For 10 crystals of space group Fmmm that contain silicon the calculated lattice parameters a are given below. The calculations used PBE and were run in GPAW 26.7.0. The mean atomic mass needs no calculation, since it follows from the formula of each crystal.

```
crystal,a (Å),mean atomic mass (u)
SiGeO4,5.467,27
Ti2VSi6,4.525,35
VMo2Si6,4.528,46
Ti6TaNbSi8,7.178,49
Ta2VSi6,4.602,65
VW2Si6,4.537,65
NbW2Si6,4.594,70
W2MoSi6,4.566,70
ZrMoSi,5.176,72
TaW2Si6,4.599,80
```

Ti6TaNbSi8 has the largest lattice parameter a here, at 7.178 Å, and Ti2VSi6 the smallest, at 4.525 Å. There is no clear link between mean atomic mass and lattice parameter a in this set. When one element is replaced by the next one down its group, the lattice parameter a goes up every time: VW2Si6 4.537 Å, NbW2Si6 4.594 Å, TaW2Si6 4.599 Å.